## Crystals that contain platinum and their calculated mean nearest-neighbour distance and net spin moment per atom

For 10 crystals that contain platinum we calculated the mean nearest-neighbour distance and net spin moment per atom with PBEsol in GPAW 26.7.0, and the table collects the results.

| crystal | structure | mean nearest-neighbour distance (Å) | net moment per atom (μB) |
|---|---|---|---|
| MnPt | CsCl type | 2.669 | 2.193 |
| MnCo5NiPt | Immm | 2.507 | 1.453 |
| MnNiPt | P3m1 | 2.517 | 1.379 |
| Co2NiPt | Pmmm | 2.437 | 1.150 |
| Mn2PtMo | F-43m | 2.611 | 1.147 |
| Mn2Pd5Pt | P4/mmm | 2.723 | 1.065 |
| Fe2Ni2CuPt3 | Pmmm | 2.601 | 1.062 |
| FeNiPtIr | P2/m | 2.606 | 1.025 |
| CoNi2Pt | Pmm2 | 2.499 | 0.878 |
| Fe2PtRu | P4/mmm | 2.595 | 0.000 |

If you scan the net spin moment per atom column, the top value belongs to MnPt with 2.193 μB and the bottom value to Fe2PtRu with 0.000 μB. The mean nearest-neighbour distance and the net spin moment per atom seem unrelated for these crystals, at least in any way the table makes clear.